All values of band gap, ionisation energy and electron affinity in this table come from r2SCAN+D4 calculations performed with the unnamed plane-wave code on 9 films with (11-20) faces. Prior to computing the properties, each structure was relaxed with PBEsol.

| crystal | crystal structure | film | band gap (eV) | ionisation energy (eV) | electron affinity (eV) |
|---|---|---|---|---|---|
| Na3I2Br(11-20) | P-6m2 | 4.3 Å | 4.770 | 6.834 | 2.06 |
| Al2O3(11-20) | R-3 | 4.8 Å | 4.215 | 7.319 | 3.10 |
| InF3(11-20) | R-3c | 10.8 Å | 3.746 | 10.078 | 6.33 |
| Zn2Hg3Te4Se(11-20) | R3m | 4.4 Å | 1.974 | 5.410 | 3.44 |
| ZnHgSeS(11-20) | P3m1 | 6.1 Å | 1.958 | 6.011 | 4.05 |
| In2AsP(11-20) | R3m | 4.2 Å | 1.917 | 5.439 | 3.52 |
| GaInSb2(11-20) | R3m | 8.9 Å | 0.881 | 4.774 | 3.89 |
| GaIn3N4(11-20) | R3m | 8.6 Å | 0.685 | 5.346 | 4.66 |
| Al2GaAs3(11-20) | P3m1 | 6.0 Å | 0.486 | 5.479 | 4.99 |

Among these crystals, Na3I2Br(11-20) has the largest band gap, 4.770 eV, and Al2GaAs3(11-20) the smallest band gap, 0.486 eV. Moving to entries with a higher ionisation energy, one usually finds that the band gap is larger as well. An exception is InF3(11-20): its ionisation energy (10.078 eV) is higher than that of Na3I2Br(11-20) (6.834 eV), yet its band gap, 3.746 eV, is smaller than that of Na3I2Br(11-20) (4.770 eV). On average, crystals that contain gallium (3 of them) show a band gap of 0.684 eV, and the others one of 3.097 eV.